**Elastic constant C11, Young's modulus and density of crystals that contain selenium**

For 10 crystals that contain selenium, the elastic constant C11, Young's modulus and density listed here come from calculations with SevenNet-0+D3(BJ), carried out in SevenNet 0.13.0.

| crystal | structure | C11 (GPa) | Young's modulus (GPa) | density (g/cm³) |
|---|---|---|---|---|
| Hg4TeSe3 | P3m1 | 49.7 | 10.88 | 7.82 |
| MnCdSe2 | R3m | 67.8 | 29.16 | 5.05 |
| GaTlSeS | P3m1 | 66.9 | 32.11 | 6.33 |
| BiSbTe2Se | R3m | 60.1 | 32.46 | 7.15 |
| Al2SeS | R3m | 69.3 | 32.70 | 3.01 |
| Al3Ga5Se6S2 | P3m1 | 71.8 | 36.27 | 4.18 |
| In2SeS | P-3m1 | 73.5 | 37.21 | 5.05 |
| W4Te3Se5 | P3m1 | 127.9 | 48.01 | 9.64 |
| Al2GaInSe6 | R3 | 116.7 | 53.58 | 5.40 |
| Hf3Se2S4 | P-3m1 | 121.8 | 62.36 | 6.83 |

There is a general trend linking the two properties. Crystals whose Young's modulus is higher mostly have an elastic constant C11 that is higher too. The trend does not always hold. BiSbTe2Se has a higher Young's modulus than MnCdSe2 (32.46 GPa against 29.16 GPa), yet its elastic constant C11 is lower: 60.1 GPa compared with 67.8 GPa.